## On the band gap and effective hole mass of crystals of space group C2/m

In this section we turn to 8 crystals of space group C2/m, whose band gap and effective hole mass were calculated with PBEsol using SIESTA and are set out in the table below.

```
crystal     band gap (eV)  hole mass (mₑ)
Mg4ZnSe5              1.2            0.54
Sc5InN6               0.6            0.50
Mg2ZnO3               3.0            1.35
Ca2MgC3N6             3.7            0.92
Sr2SiCN4              1.4            1.11
Sc6AlInN8             0.5            0.35
CsRbLi4Cl6            5.3            1.14
Sc2AlGa2N5            1.2            0.57
```

Among these crystals the band gap is largest for CsRbLi4Cl6, at 5.3 eV, and smallest for Sc6AlInN8, at 0.5 eV. The effective hole mass and the band gap tend to go together: where the effective hole mass is larger, the band gap is mostly larger as well. A departure from this tendency is seen for Mg2ZnO3 and Ca2MgC3N6. Of the two, Mg2ZnO3 has the larger effective hole mass, 1.35 mₑ compared with 0.92 mₑ, whereas its band gap, 3.0 eV, is smaller than the 3.7 eV of Ca2MgC3N6. Grouping the crystals shows a mean band gap of 0.8 eV for the 3 that contain scandium, set against 2.9 eV for all the others.

These results do not establish that each crystal can be made, since calculations of this kind cannot show that. Some of the crystals exist only on paper.